Computed distance to the site's neighbours and change in volume per atom across point defects in crystals that contain indium

The table lists the distance to the site's neighbours and change in volume per atom of 12 point defects in crystals that contain indium, calculated with PBEsol in the unnamed plane-wave code.

\begin{tabular}{lrrrr}
\hline
crystal & crystal structure & defect & mean distance to neighbours (Å) & change in volume (\%) \\
\hline
Al6InSb7 & R3m & 14.3\% Si & 2.53 & -3.38 \\
InSe & Pnnm & Cl-doped, cell of 32 atoms & 2.85 & -2.82 \\
InP & zinc blende & Fe-doped, cell of 32 atoms & 2.28 & -2.26 \\
YScAlInO6 & R3 & Si-doped, cell of 40 atoms & 1.83 & -1.06 \\
Ga3In3As5P & R3 & Si-doped, cell of 48 atoms & 2.38 & -0.87 \\
TaInO4 & P2/c & 12.5\% Zn & 2.11 & -0.73 \\
AlGaIn4P6 & Cm & Mg-doped, cell of 48 atoms & 2.50 & -0.25 \\
In4CuAg3Te8 & P-4 & Tl-doped, cell of 32 atoms & 2.88 & 0.47 \\
PaInRu2 & I4/mmm & 25\% Sn, −0.8\% biaxial strain in the (001) plane & 2.84 & 1.25 \\
GaInAs2 & P3m1 & Pb-doped, cell of 36 atoms & 2.77 & 2.30 \\
CuInS2 & I-42d & 25\% Mo & 2.26 & 4.59 \\
InN & rock salt & Si-doped, cell of 32 atoms & 2.52 & 5.00 \\
\hline
\end{tabular}

Of the crystals listed, Si-doped InN has the largest change in volume per atom (5.00 %) and Al6InSb7 with 14.3% Si the smallest change in volume per atom (-3.38 %). The change in volume per atom varies without clear dependence on the distance to the site's neighbours in this table.

Fe-doped InP and CuInS2 with 25% Mo have nearly the same distance to the site's neighbours (2.28 Å and 2.26 Å), but their change in volume per atom differs clearly: -2.26 % against 4.59 %. Averaged over the 3 crystals that contain aluminium, the change in volume per atom is -1.56 %, against 0.77 % for the rest.